Listed below are elastic constant C33, mean nearest-neighbour distance and Poisson's ratio of 13 crystals of four elements. Every value was calculated with rigid-ion Morse using LAMMPS. As with any calculation of this kind, there is no indication of whether all these crystals can be made. Some exist only on paper.

```json
[
  {"crystal": "Mg4Zn3NiO8", "structure": "P3m1", "C33 (GPa)": 142, "mean nearest-neighbour distance (Å)": 1.9715, "Poisson's ratio": 0.38},
  {"crystal": "Zn4SiSnO8", "structure": "I-4", "C33 (GPa)": 164, "mean nearest-neighbour distance (Å)": 1.8099, "Poisson's ratio": 0.37},
  {"crystal": "BaSrTi2O6", "structure": "P4/mmm", "C33 (GPa)": 237, "mean nearest-neighbour distance (Å)": 2.1435, "Poisson's ratio": 0.27},
  {"crystal": "BaSr2Ge3O9", "structure": "P4/mmm", "C33 (GPa)": 266, "mean nearest-neighbour distance (Å)": 2.0783, "Poisson's ratio": 0.27},
  {"crystal": "MgTi2NiO6", "structure": "R3", "C33 (GPa)": 278, "mean nearest-neighbour distance (Å)": 1.9267, "Poisson's ratio": 0.29},
  {"crystal": "Ba2CaSn3O9", "structure": "P4/mmm", "C33 (GPa)": 279, "mean nearest-neighbour distance (Å)": 2.2026, "Poisson's ratio": 0.26},
  {"crystal": "Ti2ZnNiO6", "structure": "R3", "C33 (GPa)": 283, "mean nearest-neighbour distance (Å)": 1.9233, "Poisson's ratio": 0.30},
  {"crystal": "TiSi2SnO8", "structure": "I-4m2", "C33 (GPa)": 291, "mean nearest-neighbour distance (Å)": 1.6724, "Poisson's ratio": 0.33},
  {"crystal": "Sr3ZrTi2O9", "structure": "P-3m1", "C33 (GPa)": 307, "mean nearest-neighbour distance (Å)": 2.1326, "Poisson's ratio": 0.27},
  {"crystal": "Sr3ZrTi2O9", "structure": "P4/mmm", "C33 (GPa)": 313, "mean nearest-neighbour distance (Å)": 2.1367, "Poisson's ratio": 0.25},
  {"crystal": "SrZrAl2O6", "structure": "P4/mmm", "C33 (GPa)": 336, "mean nearest-neighbour distance (Å)": 1.9900, "Poisson's ratio": 0.32},
  {"crystal": "Ca2ZrTiO6", "structure": "P4/mmm", "C33 (GPa)": 370, "mean nearest-neighbour distance (Å)": 2.1139, "Poisson's ratio": 0.27},
  {"crystal": "Mg2ScAl3O8", "structure": "R-3m", "C33 (GPa)": 374, "mean nearest-neighbour distance (Å)": 1.9420, "Poisson's ratio": 0.32}
]
```

At the top of the range, Mg4Zn3NiO8 reaches a Poisson's ratio of 0.38. At the bottom stands Sr3ZrTi2O9 (P4/mmm) with 0.25. As a rule, a higher Poisson's ratio goes with a smaller mean nearest-neighbour distance in this table. Against the trend, the mean nearest-neighbour distance of Mg4Zn3NiO8 (1.9715 Å) is larger than that of Ti2ZnNiO6 (1.9233 Å), even though the Poisson's ratio of Mg4Zn3NiO8 is higher, 0.38 against 0.30.